For 9 films that contain iron, the maximum atomic spin moment and work function were calculated with r2SCAN+rVV10 using VASP 6.6.1, and the table gives the results. Before these calculations, all structures had been relaxed with PBEsol.

| crystal | crystal structure | film | max. spin moment of an atom (μB) | work function (eV) |
|---|---|---|---|---|
| Fe4Co(001) | I4/mmm | 21.1 Å | 3.10 | 3.86 |
| FeNi(11-20) | WC type | 8.6 Å | 3.15 | 4.29 |
| Fe2B(101) | I4/mcm | 4.8 Å | 2.82 | 4.37 |
| Fe2PdPt(100) | I4/mmm | 3.8 Å | 3.32 | 4.73 |
| FePd(10-10) | NiAs type | 4.6 Å | 3.10 | 4.73 |
| FeSb2(010) | Pnnm | 9.6 Å | 2.36 | 4.87 |
| AlFe3(111) | Cu3Au type | 8.3 Å | 2.71 | 4.89 |
| Fe3Pd(111) | Cu3Au type | 8.5 Å | 3.08 | 4.92 |
| FeB4(010) | Pnnm | 13.2 Å | 0.98 | 5.82 |

At 3.32 μB, the maximum atomic spin moment of Fe2PdPt(100) is the largest in the set, and at 0.98 μB, that of FeB4(010) is the smallest. Crystals with a larger maximum atomic spin moment mostly have a smaller work function.

The tendency fails for Fe2PdPt(100) and Fe4Co(001). Although Fe2PdPt(100) has the larger maximum atomic spin moment, 3.32 μB against 3.10 μB, its work function of 4.73 eV is larger than the 3.86 eV of Fe4Co(001). Likewise, the maximum atomic spin moment of Fe3Pd(111) is larger than that of FeSb2(010), 3.08 μB against 2.36 μB, yet the work function of Fe3Pd(111) is larger, 4.92 eV against 4.87 eV. With almost equal maximum atomic spin moments of 3.10 μB and 3.08 μB, the crystals Fe4Co(001) and Fe3Pd(111) still differ in work function, at 3.86 eV and 4.92 eV.